Here are 8 crystals of space group R32 with their lattice parameter a and Debye temperature. The values come from r2SCAN calculations run in the unnamed plane-wave code.

| crystal | a (Å) | elastic Debye temperature (K) |
|---|---|---|
| YAlO3 | 5.35 | 610.1 |
| AlInO3 | 5.18 | 609.6 |
| YGaO3 | 5.38 | 503.5 |
| YInO3 | 5.63 | 450.6 |
| ZnSnO3 | 5.26 | 446.6 |
| CdSnO3 | 5.57 | 390.2 |
| YTlO3 | 5.74 | 323.6 |
| Nb3W5 | 7.26 | 292.8 |

YAlO3 has the highest Debye temperature in the table at 610.1 K, and Nb3W5 the lowest at 292.8 K. Lattice parameter a and Debye temperature tend to move in opposite directions here. The crystals with a larger lattice parameter a mostly show a lower Debye temperature. YGaO3 and ZnSnO3 go against this. YGaO3 has the larger lattice parameter a of the two (5.38 Å against 5.26 Å), yet its Debye temperature is higher: 503.5 K against 446.6 K.